This table gives calculated values of the change in volume per atom and distance to the site's neighbours for 11 bismuth-doped crystals, obtained with r2SCAN in the unnamed code.

\begin{tabular}{lrrrr}
\hline
crystal & crystal structure & defect & change in volume (\%) & mean distance to neighbours (Å) \\
\hline
Ca3SnO & Pm-3m & Bi-doped, cell of 40 atoms & 0.032 & 3.451 \\
ZrCo2Si2 & I4/mmm & Bi-doped, cell of 25 atoms & 2.636 & 3.003 \\
PtTe2 & CdI2 type & Bi-doped, cell of 27 atoms & 4.024 & 3.000 \\
ZrPdAs & P-62m & Bi-doped, cell of 27 atoms & 2.614 & 2.891 \\
SiGe3Sn2 & P3m1 & Bi-doped, cell of 36 atoms & 0.993 & 2.790 \\
NiSi2 & fluorite & Bi-doped, cell of 48 atoms & 5.716 & 2.733 \\
Zn2Ge2As3P & C2 & Bi-doped, cell of 32 atoms & 2.845 & 2.725 \\
Si5Ge7 & C2 & Bi-doped, cell of 36 atoms & 1.925 & 2.697 \\
Cu2ZnSnSe4 & I-42m & Bi-doped, cell of 32 atoms & 1.752 & 2.684 \\
Sr4SnO6 & R-3c & Bi-doped, cell of 44 atoms & 1.729 & 2.248 \\
Ag2O3 & Fdd2 & Bi-doped, cell of 30 atoms & 1.671 & 2.221 \\
\hline
\end{tabular}

No crystal in the table exceeds the distance to the site's neighbours of Bi-doped Ca3SnO, which is 3.451 Å, and none falls below that of Bi-doped Ag2O3, which is 2.221 Å. Here the distance to the site's neighbours and the change in volume per atom do not vary together in any recognizable way. Although the distance to the site's neighbours of Bi-doped NiSi2 (2.733 Å) is close to that of Bi-doped Cu2ZnSnSe4 (2.684 Å), the change in volume per atom of Bi-doped NiSi2 is 5.716 %, clearly different from the 1.752 % of Bi-doped Cu2ZnSnSe4.